**Work function and density of states near the Fermi level of films that contain niobium**

For 12 films that contain niobium, the work function and density of states near the Fermi level given below were obtained from PBEsol calculations performed with Quantum ESPRESSO 7.5.

```
crystal         crystal structure                     film  work function (eV)  DOS within 0.2 eV of the Fermi level (states/eV per atom)
ZrHfNbN3(110)                I4mm                    4.5 Å               2.943                                                       0.45
TaNb3O8(100)                 Cmmm                    3.5 Å               5.528                                                       0.66
TaNbAl6(010)                 C2/m                    9.6 Å               4.433                                                       0.45
NbWC(11-20)                  P3m1                    6.2 Å               3.961                                                       0.82
TiNb(100)                    Cmmm                    9.7 Å               3.539                                                       1.43
Nb6AsP5(010)                 Imm2                   10.0 Å               4.656                                                       0.58
NbIrSi(100)                  Pnma                    9.6 Å               4.871                                                       0.50
Ta2NbC3(10-11)              P-62m                    7.5 Å               4.865                                                       0.35
Nb2W3(010)                   Fmmm                    4.5 Å               4.633                                                       1.17
HfNb3N4(10-10)                  –  10 Å, Hf at the surface               3.838                                                       0.35
Ti3Nb(10-10)                    –  10 Å, Nb at the surface               4.768                                                       1.69
TaNbC(11-20)                    –   9 Å, Ta at the surface               3.559                                                       0.59
```

Within this set, the work function does not vary in any consistent way with the density of states near the Fermi level. The density of states near the Fermi level of Nb6AsP5(010) (0.58 states/eV per atom) is close to that of TaNbC(11-20) (0.59 states/eV per atom), whereas the work function is clearly different, 4.656 eV against 3.559 eV.